# Crystals of four elements: bulk modulus, elastic constant C44 and Poisson's ratio

I used Quantum ESPRESSO with PBEsol to calculate the bulk modulus, elastic constant C44 and Poisson's ratio of 10 crystals of four elements, and the table lists the results.

\begin{tabular}{lrrr}
\hline
crystal & bulk modulus (GPa) & C44 (GPa) & Poisson's ratio \\
\hline
MgAl2GeN4 (I-4) & 180.8 & 150.11 & 0.2638 \\
LiHfAlPd (F-43m) & 128.0 & 104.09 & 0.2550 \\
MgZrInIr (F-43m) & 141.9 & 97.48 & 0.3351 \\
Sc4ZnCdO8 (F-43m) & 157.8 & 79.71 & 0.3208 \\
Al2Ga2InP5 (I-4m2) & 81.8 & 57.48 & 0.2682 \\
Ba2PdWO6 (Fm-3m) & 150.2 & 52.71 & 0.4451 \\
Al3B2As3P2 (R3m) & 92.0 & 43.66 & 0.2573 \\
ZnAlPS (R3m) & 81.8 & 35.76 & 0.2870 \\
GaInCdSe4 (I-4) & 34.5 & 25.56 & 0.2706 \\
ZnCd2HgTe4 (P-4m2) & 44.1 & 21.37 & 0.3414 \\
\hline
\end{tabular}

Among these crystals, the bulk modulus reaches its maximum of 180.8 GPa for MgAl2GeN4 and its minimum of 34.5 GPa for GaInCdSe4. The table shows a general trend of higher elastic constants C44 in crystals with higher bulk moduli. Compared with LiHfAlPd, Sc4ZnCdO8 has a higher bulk modulus, 157.8 GPa against 128.0 GPa. Its elastic constant C44, however, is lower: 79.71 GPa for Sc4ZnCdO8 and 104.09 GPa for LiHfAlPd. The 3 crystals that contain cadmium have a mean bulk modulus of 78.8 GPa, and the others one of 122.4 GPa.